## Calculated band gap, lattice parameter a and formation energy of crystals of space group I4/mmm that contain oxygen

For 6 crystals of space group I4/mmm that contain oxygen I have computed the band gap, lattice parameter a and formation energy with r2SCAN+D3(BJ), using the unnamed code. The results are collected in the table below. The mean atomic mass in the table is not a result of the calculations. It follows directly from the chemical formula.

| crystal | band gap (eV) | a (Å) | mean atomic mass (u) | formation energy (eV/atom) |
|---|---|---|---|---|
| Na2La2Si3O10 | 3.4 | 3.52 | 33.4 | -3.0129 |
| Na2La2Ti3O10 | 2.6 | 3.83 | 36.9 | -3.3325 |
| Na2La2Zr3O10 | 3.9 | 4.04 | 44.6 | -3.3496 |
| Ca2CuBr2O2 | 0.0 | 3.84 | 47.9 | -2.2621 |
| Na2La2Sn3O10 | 2.6 | 3.97 | 49.4 | -2.3904 |
| Ba2HfO4 | 3.8 | 4.15 | 73.9 | -3.4731 |

Looking down the table, I see that the crystals with a larger lattice parameter a mostly show a higher mean atomic mass too. I note an exception in Na2La2Zr3O10 and Ca2CuBr2O2. Although Na2La2Zr3O10 has a larger lattice parameter a (4.04 Å) than Ca2CuBr2O2 (3.84 Å), its mean atomic mass of 44.6 u is lower than the 47.9 u found for Ca2CuBr2O2. The lattice parameter a ranges from 3.52 Å for Na2La2Si3O10 to 4.15 Å for Ba2HfO4.